**Computed volume per atom, formation energy and density for crystals of four elements**

Below are 14 crystals of four elements. The columns give their volume per atom, formation energy and density. These values come from LDA calculations in SIESTA. The mean atomic mass does not come from the calculations. The formula fixes it.

```
crystal             mean atomic mass (u)  volume per atom (Å³)  formation energy (eV/atom)  density (g/cm³)
Ga3In2Sb3P2 (Imm2)                 86.60                  26.6                      -0.163            5.405
TaPt2Te2Se4 (C2/m)                126.91                  22.8                      -0.286            9.232
In5Cu3Sn3Sb (Amm2)                103.55                  22.7                       0.076            7.569
NbW3Te3Se5 (P3m1)                 118.51                  21.7                      -0.393            9.082
TiSnPbC (P3m1)                     96.45                  20.6                       0.420            7.787
Li2AuAsS4 (P-42m)                  51.75                  19.8                      -0.569            4.336
Cu2ZnSnS4 (Aem2)                   54.93                  19.4                      -0.465            4.708
NbW3Se5S3 (Pm)                     94.62                  19.1                      -0.809            8.220
MnCu2SnS4 (I-42m)                  53.62                  19.0                      -0.474            4.678
GaIn5As2N4 (Cm)                    70.81                  18.0                      -0.253            6.533
Y3Al3Ni2Pd (P-6)                   63.50                  17.6                      -0.732            5.978
ReW2MoS8 (Pm)                      75.53                  17.2                      -0.907            7.304
TaNbW2Si8 (P-1)                    72.18                  13.7                      -0.491            8.778
Y3Sc3AlN7 (R3m)                    37.62                  11.8                      -2.263            5.273
```

Crystals with a higher formation energy mostly have a larger volume per atom as well. This is a tendency, not a strict rule. GaIn5As2N4 and Li2AuAsS4 go against this tendency. GaIn5As2N4 has the higher formation energy, -0.253 eV/atom against -0.569 eV/atom. Yet its volume per atom is smaller, 18.0 Å³ against 19.8 Å³. TiSnPbC and TaPt2Te2Se4 likewise go against the tendency. The formation energy of TiSnPbC (0.420 eV/atom) is higher than that of TaPt2Te2Se4 (-0.286 eV/atom). Even so, the volume per atom of TiSnPbC (20.6 Å³) is smaller than that of TaPt2Te2Se4 (22.8 Å³). Of all crystals here, Ga3In2Sb3P2 has the largest volume per atom. Its value is 26.6 Å³. The smallest volume per atom is that of Y3Sc3AlN7, at 11.8 Å³.